**Crystals of space group P3m1 that contain selenium: band gaps**

For 6 crystals of space group P3m1 that contain selenium, we calculated the band gaps with PBE+D3, using ABINIT. The results are collected in the table that follows. The crystal structures used here had been relaxed beforehand with a different method, PBE+D3(BJ). One column is different in kind: the mean atomic mass is simply worked out from the formula of each crystal.

| crystal | mean atomic mass (u) | band gap (eV) |
|---|---|---|
| Sn2Se3S | 84.40 | 0.5 |
| SnSeS | 76.58 | 0.7 |
| Ga3InTeSe3 | 86.06 | 0.0 |
| Ga4TeSe2S | 74.56 | 0.4 |
| Ga3InSe2S2 | 68.26 | 0.9 |
| In4TeSe2S | 97.11 | 0.3 |

There is a general tendency in the table for a higher mean atomic mass to go along with a smaller band gap. One exception is Sn2Se3S. Its mean atomic mass of 84.40 u is higher than the 74.56 u of Ga4TeSe2S, but its band gap, at 0.5 eV, is larger than that of Ga4TeSe2S, at 0.4 eV. On average, the band gap is 0.2 eV for the 3 crystals that contain tellurium and 0.7 eV for the remaining ones. Of all the crystals in the table, Ga3InSe2S2 has the largest band gap, at 0.9 eV, and Ga3InTeSe3 has the smallest, at 0.0 eV.